For 12 point defects in crystals that contain iridium the table gives density of states near the Fermi level, outward shift of the neighbours, defect formation energy and maximum shift of a host atom, each value calculated at the r2SCAN level with the unnamed plane-wave code.

```
crystal,crystal structure,defect,DOS within 0.4 eV of the Fermi level (states/eV per atom),mean outward shift of neighbours (Å),defect formation energy (eV),max. shift of a host atom (Å)
VIr3,Cu3Au type,"Ir-on-V antisite, cell of 32 atoms",0.67,0.0,3.3,0.017
Zr2PtIr3Si4,P-4m2,"Pt-on-Ir antisite (5-fold site), cell of 30 atoms",0.35,0.0,-0.1,0.050
Hf4Ti3IrSi8,Pm,"Hf-on-Ti antisite (site 1 of 3), cell of 32 atoms",0.40,0.0,-0.1,0.061
Ir4SiGe3,R3,"Si-on-Ge antisite, cell of 32 atoms",0.17,0.0,-0.9,0.067
Al2CuIr,Cmme,"Cu vacancy, cell of 31 atoms",0.08,0.0,0.7,0.085
LaIr3Ge2,P6/mmm,"Ge vacancy, cell of 35 atoms",0.39,0.0,2.2,0.108
BaGa6Ir,P4/mmm,"Ga-on-Ir antisite, cell of 32 atoms",0.32,0.1,1.0,0.117
Ti4Ni3IrSi4,Pm,"Ni vacancy (site 1 of 3), cell of 23 atoms",0.63,-0.1,2.6,0.135
Nb2PtIrMo4,Pm,"Nb vacancy (site 1 of 2), cell of 31 atoms",0.92,-0.1,3.0,0.189
IrWO4,I4_1md,"Ir vacancy, cell of 23 atoms",0.22,0.1,-1.9,0.196
SrCaIr3O8,R3m,"Ir vacancy, cell of 25 atoms",0.59,0.3,2.9,0.399
La2CuIr4Si3,P-4m2,"Si vacancy (5-fold site), cell of 29 atoms",0.45,0.1,3.7,0.549
```

If you run down the column, the Si vacancy in La2CuIr4Si3 has the highest defect formation energy at 3.7 eV, and the Ir vacancy in IrWO4 has the lowest at -1.9 eV. The density of states near the Fermi level and the defect formation energy go the same way on the whole, in that the higher the one, the higher the other, as a rule rather than without fail. Compare the Hf-on-Ti antisite in Hf4Ti3IrSi8 with the Ga-on-Ir antisite in BaGa6Ir. The density of states near the Fermi level is higher for the Hf-on-Ti antisite in Hf4Ti3IrSi8 (0.40 states/eV per atom against 0.32 states/eV per atom), but the defect formation energy of the Hf-on-Ti antisite in Hf4Ti3IrSi8 is lower (-0.1 eV against 1.0 eV). Likewise, if you compare the Ni vacancy in Ti4Ni3IrSi4 with the Si vacancy in La2CuIr4Si3, you find that the density of states near the Fermi level of the Ni vacancy in Ti4Ni3IrSi4 is higher, at 0.63 states/eV per atom versus 0.45 states/eV per atom, but the defect formation energy of the Ni vacancy in Ti4Ni3IrSi4 (2.6 eV) is lower than that of the Si vacancy in La2CuIr4Si3 (3.7 eV). Here the defects carry no charge, and their energies assume atoms are exchanged with the pure elements.